## Calculated substitution energy and change in volume per atom of aluminium-doped crystals

The following table contains calculated substitution energy and change in volume per atom for 6 aluminium-doped crystals. The calculations were done with MACE-MPA-0 in MACE 0.3.16.

```
crystal,crystal structure,defect,substitution energy (eV),change in volume (%)
Mg3ZnS4,Pm-3m,"Al-doped, cell of 32 atoms",-0.8,-0.26
WSiGe,I4mm,"Al-doped, cell of 27 atoms",-0.6,-0.10
PdPtSi2,P4mm,"Al-doped, cell of 32 atoms",-0.6,0.35
Zn5In,R32,"Al-doped, cell of 24 atoms",0.2,0.73
Si5Ge6Sn,Pm,"Al-doped, cell of 24 atoms",0.1,1.11
CoNiSi4,Pmmn,"Al-doped, cell of 24 atoms",3.4,3.47
```

Crystals with a higher substitution energy tend to have a larger change in volume per atom as well, although the trend is not without exceptions. The tendency does not hold for Al-doped Zn5In and Al-doped Si5Ge6Sn. The substitution energy of Al-doped Zn5In is higher (0.2 eV, against 0.1 eV for Al-doped Si5Ge6Sn). Its change in volume per atom is smaller (0.73 %, against 1.11 %). In this set, the substitution energy is highest for Al-doped CoNiSi4 and lowest for Al-doped Mg3ZnS4. All defects considered here are neutral. I give their energies for atoms exchanged with the pure elements.